A survey of crystals of space group R32: computed formation energy and elastic constant C12

For 11 crystals of space group R32, the formation energy and elastic constant C12 listed in the table are results of calculations carried out with SevenNet at the SevenNet-0 level.

```
crystal      formation energy (eV/atom)  C12 (GPa)
RbZn2BCl2O3                       -1.90         33
Sr3EuSi8                          -0.39         55
Sr3YSi8                           -0.39         61
CdSnS3                            -0.38         71
LuYO3                             -3.62        133
YAlO3                             -3.13        134
CdSnO3                            -1.43        136
ScAlO3                            -3.25        150
AlInO3                            -2.23        154
Co5Pd                              0.04        163
ZnSiO3                            -2.05        202
```

Across the table, the formation energy and the elastic constant C12 appear largely unrelated. For the 7 crystals that contain oxygen, the mean formation energy comes to -2.52 eV/atom, and for the remaining crystals to -0.28 eV/atom.